Computed Young's modulus, density and minimum optical phonon frequency across crystals that contain ruthenium

Using MACE with MACE-MPA-0, we calculated the Young's modulus, density and minimum optical phonon frequency of 9 crystals that contain ruthenium. The results are tabulated here.

| crystal | structure | Young's modulus (GPa) | density (g/cm³) | min. optical phonon at Γ (cm⁻¹) |
|---|---|---|---|---|
| TaRu2W | Pmmm | 205.18 | 15.11 | 67.1 |
| NiRu5 | P-6m2 | 436.18 | 11.58 | 81.6 |
| Ir3RuO8 | R-3 | 309.33 | 10.99 | 152.0 |
| HfRuPb2O6 | P4/mmm | 185.06 | 9.59 | -92.4 |
| NaRu2BiO6 | R3 | 113.02 | 7.30 | 106.6 |
| NiPd2RuSi4 | Pm | 185.52 | 7.27 | 99.2 |
| Ba3Ru2SnO9 | P-3m1 | 166.84 | 6.97 | 91.3 |
| Co3RuSi8 | C2/m | 102.68 | 5.16 | 57.8 |
| VCoRuSi6 | I4mm | 167.41 | 4.94 | 125.8 |

Crystals with a higher Young's modulus tend to have a higher density as well. An exception is VCoRuSi6, whose Young's modulus of 167.41 GPa exceeds that of NaRu2BiO6 (113.02 GPa), yet whose density (4.94 g/cm³) is lower than that of NaRu2BiO6 (7.30 g/cm³). Among all entries, TaRu2W has the highest density at 15.11 g/cm³, while VCoRuSi6 has the lowest at 4.94 g/cm³. Imaginary phonon frequencies appear in the table with a negative sign, and they mark the structure as not stable in this form. No conclusion on whether these crystals can be made follows from the calculations, and some have never been made.